All values in the table were calculated with EAM in LAMMPS and give the Poisson's ratio, elastic constant C11 and maximum zone-centre phonon frequency without LO shift of 10 crystals that contain cobalt.

```
crystal,structure,Poisson's ratio,C11 (GPa),"max. phonon at Γ, no LO shift (cm⁻¹)"
CoNi3Ag4,R3m,0.3559,193,259
Co3Ag,I4/mmm,0.3671,188,261
FeCoPt,P3m1,0.3746,282,274
Co2NiPt,I4/mmm,0.3656,232,280
Co3Ni3Pt2,P4mm,0.3622,243,283
TaCo3,Cu3Au type,0.3389,290,285
CoNi2Pd,P4/mmm,0.3408,255,288
Fe5Co4Pd,P4/m,0.3399,282,294
Co2NiPt,R3m,0.3582,281,297
CoNiCu2,P4mm,0.2979,252,301
```

Among these crystals, FeCoPt has the highest Poisson's ratio, at 0.3746, and CoNiCu2 the lowest Poisson's ratio, at 0.2979. In general, the Poisson's ratio is lower for crystals whose maximum zone-centre phonon frequency without LO shift is higher. Compared with CoNi3Ag4, Co2NiPt (I4/mmm) has the higher maximum zone-centre phonon frequency without LO shift (280 cm⁻¹ against 259 cm⁻¹), yet its Poisson's ratio is higher, at 0.3656 against 0.3559. The mean Poisson's ratio is 0.3651 for the 4 crystals that contain platinum and 0.3401 for the others.